For 8 crystals of space group P-31c, we calculated maximum atomic spin moment and lattice parameter a with PBE+U as implemented in VASP 6.6.1, and the results are collected below. The formula alone gives the mean atomic mass, so that column does not depend on the calculations.

```
crystal   max. spin moment of an atom (μB)  mean atomic mass (u)  a (Å)
LiAlCoF6                              2.82                 22.98  4.956
CaLiCrF6                              2.91                 23.67  5.182
SrLiCrF6                              2.91                 28.95  5.263
CaCrAgF6                              2.91                 34.88  5.689
BaNaCrF6                              2.91                 36.26  5.687
SrCrAgF6                              2.92                 40.16  5.817
BaCrAgF6                              2.92                 45.69  5.919
LuVTeO6                               0.00                 49.95  5.285
```

At one end of the lattice parameter a range we find BaCrAgF6 with 5.919 Å, and at the other end LiAlCoF6 with 4.956 Å. On the whole, the lattice parameter a follows the mean atomic mass: a crystal with a higher mean atomic mass usually has a larger lattice parameter a. Look at LuVTeO6 and CaCrAgF6 to see that the rule is not strict: LuVTeO6 has a higher mean atomic mass (49.95 u against 34.88 u), but a smaller lattice parameter a (5.285 Å against 5.689 Å). Taking the 3 crystals that contain lithium on their own gives a mean lattice parameter a of 5.134 Å, against 5.679 Å for the others.